## Maximum gap near the Fermi level and maximum atomic spin moment of point defects in crystals that contain bromine

For each of 8 point defects in crystals that contain bromine, maximum gap near the Fermi level and maximum atomic spin moment are given. These were obtained with HSE06, run in VASP. The geometries used here come from an earlier relaxation with PBE+D3(BJ).

| crystal | crystal structure | defect | max. gap near the Fermi level (eV) | max. spin moment of an atom (μB) |
|---|---|---|---|---|
| MgBr2 | CdI2 type | S-doped, −0.5% biaxial strain in the (0001) plane, cell of 27 atoms | 3.562 | 0.5 |
| CdBr2 | R-3m | Cd vacancy, cell of 35 atoms | 3.549 | 0.2 |
| Sb4S4I3Br | Pm | As-doped, cell of 24 atoms | 1.133 | 0.2 |
| Hf2BrN2Cl | R3m | Hf vacancy (site 2 of 2), cell of 23 atoms | 1.094 | 0.5 |
| Ca2H2BrCl | P4mm | S-doped, cell of 24 atoms | 2.906 | 0.5 |
| BeBr2 | Ibam | Se-doped, cell of 30 atoms | 3.878 | 0.5 |
| HfBrN | Pmmn | Hf vacancy, cell of 23 atoms | 2.269 | 0.5 |
| Al2Se2BrCl | Pmm2 | Te-doped, −1.2% biaxial strain in the (001) plane, cell of 24 atoms | 1.227 | 0.5 |

Of all entries, Se-doped BeBr2 has the largest maximum gap near the Fermi level (3.878 eV) and the Hf vacancy in Hf2BrN2Cl the smallest (1.094 eV). The maximum atomic spin moment and the maximum gap near the Fermi level vary independently of each other in this set, as far as can be seen. The mean maximum gap near the Fermi level is 1.742 eV for the 3 crystals that contain chlorine and 2.878 eV for all others.